### The volume per atom and density of crystals that contain gallium

We calculated the volume per atom and density of 10 crystals that contain gallium. The calculations used rev-vdW-DF2 and were run in Quantum ESPRESSO. The formula alone gives the mean atomic mass. No calculation was needed for it.

```
crystal,mean atomic mass (u),volume per atom (Å³),density (g/cm³)
GaN (P-6m2),41.9,13.68,5.082
GaSe (P6_3mc),74.3,24.83,4.971
YGaGe2Te5 (R3m),104.7,29.30,5.930
GaTe (P6_3/mmc),98.7,30.74,5.330
GaTe (R3m),98.7,30.86,5.308
Ga3CuAs2Se2 (P-4m2),72.6,22.76,5.293
GaBAsN (P-6m2),42.4,16.26,4.328
GaS (R-3m),50.9,21.81,3.875
GaSbTeSe2 (R3m),95.4,26.00,6.094
GaB5As3N3 (P-6m2),32.5,13.97,3.868
```

At the top of the range in volume per atom is GaTe (R3m), with 30.86 Å³. At the bottom is GaN, with 13.68 Å³. The volume per atom and the mean atomic mass tend to rise together. A larger volume per atom usually comes with a higher mean atomic mass.

GaTe (R3m) and YGaGe2Te5 go against this. GaTe (R3m) has a larger volume per atom (30.86 Å³ against 29.30 Å³), yet its mean atomic mass is lower (98.7 u against 104.7 u). The 3 crystals that contain nitrogen have a mean volume per atom of 14.64 Å³. The others have a mean of 26.61 Å³.